Computed band gaps for crystals of space group P3m1 that contain oxygen

The band gaps in this table rest on calculations with r2SCAN in VASP and cover 11 crystals of space group P3m1 that contain oxygen. Before these calculations, a relaxation with PBE fixed the crystal structures. The formula of each crystal fixes its mean atomic mass, so this column is not a calculated result.

\begin{tabular}{lrr}
\hline
crystal & band gap (eV) & mean atomic mass (u) \\
\hline
ZnHgO2 & 0.000 & 74 \\
LiLaHf3PbO9 & 4.112 & 69 \\
La3LuO6 & 4.282 & 69 \\
La3YO6 & 4.349 & 60 \\
LaYO3 & 4.469 & 55 \\
GaInO2 & 0.000 & 54 \\
Nb2CO & 0.000 & 53 \\
GaAgO2 & 0.000 & 52 \\
Cu5SnO6 & 0.000 & 44 \\
LaAlO3 & 2.625 & 43 \\
TiSi3O8 & 4.607 & 22 \\
\hline
\end{tabular}

The mean band gap is 3.967 eV for the 5 crystals that contain lanthanum and 0.768 eV for all other entries. The table reveals no clear link between the band gap and the mean atomic mass.